Table of effective electron mass, effective hole mass and band gap for crystals that contain bismuth

Below are 15 crystals that contain bismuth with their effective electron mass, effective hole mass and band gap. The values come from calculations with PBE, run in CP2K. The mean atomic mass was not calculated with the other values. It is taken from the formula. Such calculations leave open whether the crystals can be made. Some of them have not gone beyond paper.

| crystal | electron mass (mₑ) | mean atomic mass (u) | hole mass (mₑ) | band gap (eV) |
|---|---|---|---|---|
| Bi2Cl5F (I4/mmm) | 0.172 | 76.8 | 0.13 | 1.3 |
| TaBiO4 (Cmc2_1) | 0.944 | 75.7 | 1.40 | 2.4 |
| CsBi (P2_1/c) | 0.521 | 170.9 | 0.48 | 0.3 |
| YScAlBiO6 (R3) | 1.360 | 46.6 | 3.00 | 2.5 |
| BaSrMg4Bi4 (P-3m1) | 0.034 | 115.8 | 0.08 | 0.4 |
| LiTl2Bi3Se6 (C2/m) | 0.167 | 126.4 | 0.30 | 0.4 |
| KYTaBiO6 (P4mm) | 0.467 | 61.4 | 1.58 | 1.8 |
| NaZr2BiO6 (Amm2) | 0.504 | 51.0 | 1.89 | 3.2 |
| CrBi2O6 (I-42m) | 1.090 | 62.9 | 2.76 | 2.4 |
| RbLi6BiO6 (R-3m) | 0.457 | 30.9 | 1.79 | 1.3 |
| Y2ScBiO6 (R3) | 2.996 | 52.8 | 2.46 | 3.1 |
| CaMg2Bi2 (P-3m1) | 0.029 | 101.3 | 0.08 | 0.4 |
| NbBiO5 (Cc) | 0.685 | 54.6 | 2.22 | 0.7 |
| Cr2InBiO6 (R3) | 2.263 | 52.4 | 1.43 | 0.9 |
| Sc2BiSbTe4Se2 (Pm) | 0.403 | 108.9 | 0.29 | 0.4 |

- The table can be split by whether the crystals contain oxygen. The 9 that do have a mean effective hole mass of 2.06 mₑ. The others have a mean of 0.23 mₑ.
- Most pairs of crystals follow one pattern. The one with the larger effective hole mass also has the larger effective electron mass.
- This does not hold for NbBiO5 and Cr2InBiO6. NbBiO5 has the larger effective hole mass of the two, 2.22 mₑ against 1.43 mₑ. Its effective electron mass of 0.685 mₑ is smaller than the 2.263 mₑ of Cr2InBiO6.